Calculated electron affinity, minimum direct gap and ionisation energy for films with (11-20) faces

This table collects calculated electron affinity, minimum direct gap and ionisation energy for 10 films with (11-20) faces. The method throughout is revTPSS, and the program is VASP. The crystal structures were relaxed beforehand with r2SCAN, a different method from the one used for the values here.

<table>
<tr><th>crystal</th><th>crystal structure</th><th>film</th><th>electron affinity (eV)</th><th>minimum direct gap (eV)</th><th>ionisation energy (eV)</th></tr>
<tr><td>AgHF2(11-20)</td><td>R-3m</td><td>3.7 Å</td><td>3.63</td><td>2.69</td><td>6.3</td></tr>
<tr><td>AlP(11-20)</td><td>wurtzite</td><td>11.6 Å</td><td>3.89</td><td>1.91</td><td>5.8</td></tr>
<tr><td>SnPb2Se3(11-20)</td><td>P-3m1</td><td>4.3 Å</td><td>3.22</td><td>1.55</td><td>4.6</td></tr>
<tr><td>InSb(11-20)</td><td>wurtzite</td><td>9.2 Å</td><td>3.70</td><td>1.16</td><td>4.8</td></tr>
<tr><td>MgHgTe2(11-20)</td><td>R3m</td><td>4.6 Å</td><td>3.41</td><td>2.12</td><td>5.5</td></tr>
<tr><td>AlGa2In2Sb5(11-20)</td><td>R3m</td><td>9.0 Å</td><td>3.90</td><td>1.04</td><td>4.7</td></tr>
<tr><td>CdSe(11-20)</td><td>wurtzite</td><td>8.6 Å</td><td>4.14</td><td>1.75</td><td>5.9</td></tr>
<tr><td>LiBC(11-20)</td><td>P6_3/mmc</td><td>6.9 Å</td><td>3.29</td><td>1.16</td><td>4.4</td></tr>
<tr><td>Sn3Te2Se(11-20)</td><td>P-3m1</td><td>4.4 Å</td><td>3.64</td><td>1.26</td><td>4.7</td></tr>
<tr><td>Al3In2P5(11-20)</td><td>R3m</td><td>8.0 Å</td><td>4.11</td><td>1.66</td><td>5.5</td></tr>
</table>

The minimum direct gap ranges from 1.04 eV for AlGa2In2Sb5(11-20) to 2.69 eV for AgHF2(11-20). The minimum direct gap and the ionisation energy tend to go together here. Where the minimum direct gap is larger, the ionisation energy is mostly higher as well. One exception is SnPb2Se3(11-20). Its minimum direct gap is larger than that of InSb(11-20) (1.55 eV against 1.16 eV), yet its ionisation energy is lower (4.6 eV against 4.8 eV).